# Results for crystals that contain arsenic: density of states near the Fermi level and mean nearest-neighbour distance

All values in the table were calculated with PBEsol using VASP. They cover the density of states near the Fermi level and mean nearest-neighbour distance of 17 crystals that contain arsenic.

| crystal | structure | DOS within 0.2 eV of the Fermi level (states/eV per atom) | mean nearest-neighbour distance (Å) |
|---|---|---|---|
| MgSiAsP | R3m | 0.379 | 2.349 |
| BaInAs | I4_1md | 0.360 | 2.943 |
| CaCo2AsP | I4mm | 0.567 | 2.383 |
| NaTiAs | P4/nmm | 0.879 | 2.743 |
| ZnBePb2As4 | I-42m | 0.085 | 2.401 |
| SrCu2As2 | P-3m1 | 0.659 | 2.523 |
| AsTe | rock salt | 0.521 | 2.925 |
| Zr2SiAs | Pmn2_1 | 0.442 | 2.660 |
| ScVAs2 | R-3m | 0.969 | 2.573 |
| Mg2AsTe2 | P6_3/mmc | 0.685 | 2.826 |
| TiAs | rock salt | 0.751 | 2.563 |
| ZrAs | P6_3/mmc | 0.302 | 2.680 |
| AlB4As2P3 | R3m | 0.072 | 2.031 |
| SrAg4BiAs | R3m | 0.181 | 2.823 |
| CrCoAs2 | Pmc2_1 | 0.666 | 2.341 |
| LaNiAsO | P4/nmm | 0.414 | 2.344 |
| Li2Ga2HgAs | P3m1 | 0.188 | 2.653 |

BaInAs marks the upper end of the mean nearest-neighbour distance range with 2.943 Å, and AlB4As2P3 the lower end with 2.031 Å. There is no clear relation between density of states near the Fermi level and mean nearest-neighbour distance in this table.